### Table of volume per atom, elastic constant C12 and elastic constant C11 for crystals that contain thallium

The table lists the volume per atom, elastic constant C12 and elastic constant C11 of 11 crystals that contain thallium, calculated with PBE in VASP 6.6.1.

| crystal | structure | volume per atom (Å³) | C12 (GPa) | C11 (GPa) |
|---|---|---|---|---|
| TlCo3N | Pm-3m | 11.7 | 132.21 | 294.96 |
| MnTlNi2 | Heusler | 14.4 | 122.67 | 132.91 |
| YTl3 | Cu3Au type | 27.3 | 38.87 | 62.15 |
| Li2AlTl | Heusler | 18.2 | 29.99 | 39.68 |
| Li2TlAg | Heusler | 18.1 | 29.68 | 42.98 |
| CaTl | CsCl type | 29.8 | 25.20 | 43.24 |
| NaTl2 | P6/mmm | 30.3 | 23.34 | 30.42 |
| Tl2SnF6 | P-3m1 | 18.2 | 22.90 | 38.69 |
| NaTiTlF6 | F-43m | 17.2 | 20.31 | 52.86 |
| KTlI2 | P-3m1 | 46.1 | 9.27 | 16.51 |
| Tl2Te5 | I4/m | 37.7 | -1.82 | 22.94 |

- Of the crystals in the table, KTlI2 has the largest volume per atom, 46.1 Å³, and TlCo3N the smallest volume per atom, 11.7 Å³.
- On the whole, a larger volume per atom goes with a lower elastic constant C11.
- YTl3 and Li2TlAg go against this tendency: YTl3 has the larger volume per atom of the two (27.3 Å³ against 18.1 Å³), yet its elastic constant C11, 62.15 GPa, is higher than that of Li2TlAg, 42.98 GPa.
- The tendency also fails for CaTl and Tl2SnF6. Of the two, CaTl has the larger volume per atom, at 29.8 Å³ against 18.2 Å³, while its elastic constant C11 (43.24 GPa) is higher than that of Tl2SnF6 (38.69 GPa).